Computed Young's moduli of selected crystals of space group Amm2 that contain platinum

The table below gives the Young's moduli of 11 crystals of space group Amm2 that contain platinum, which I calculated with EAM in LAMMPS. Unlike the other columns, the mean atomic mass is fixed by the formula. These results say nothing about whether each crystal can actually be made. Some of them exist only on paper.

```json
[
  {"crystal": "Fe7Co5NiPt", "mean atomic mass (u)": 67.10, "Young's modulus (GPa)": 183.6},
  {"crystal": "Co2Ni2PdPt3", "mean atomic mass (u)": 115.86, "Young's modulus (GPa)": 166.5},
  {"crystal": "Co2Ni2Pd3Pt", "mean atomic mass (u)": 93.70, "Young's modulus (GPa)": 159.3},
  {"crystal": "FeNiCu5Pt", "mean atomic mass (u)": 78.42, "Young's modulus (GPa)": 138.4},
  {"crystal": "CuAg6Pt7", "mean atomic mass (u)": 148.31, "Young's modulus (GPa)": 131.6},
  {"crystal": "Fe2NiCu4Pt", "mean atomic mass (u)": 77.46, "Young's modulus (GPa)": 130.7},
  {"crystal": "AgAu2Pt3", "mean atomic mass (u)": 181.17, "Young's modulus (GPa)": 124.2},
  {"crystal": "AgAu2PdPt2", "mean atomic mass (u)": 166.40, "Young's modulus (GPa)": 115.3},
  {"crystal": "Fe4NiCu2Pt", "mean atomic mass (u)": 75.53, "Young's modulus (GPa)": 113.3},
  {"crystal": "AgAu2Pd2Pt", "mean atomic mass (u)": 151.62, "Young's modulus (GPa)": 112.6},
  {"crystal": "Fe9NiPdPt", "mean atomic mass (u)": 71.90, "Young's modulus (GPa)": 103.2}
]
```

Of all entries, Fe7Co5NiPt shows the highest Young's modulus (183.6 GPa) and Fe9NiPdPt the lowest (103.2 GPa). I see no clear relation between mean atomic mass and Young's modulus in this table. The 3 crystals that contain cobalt have a mean Young's modulus of 169.8 GPa, against 121.2 GPa for the others.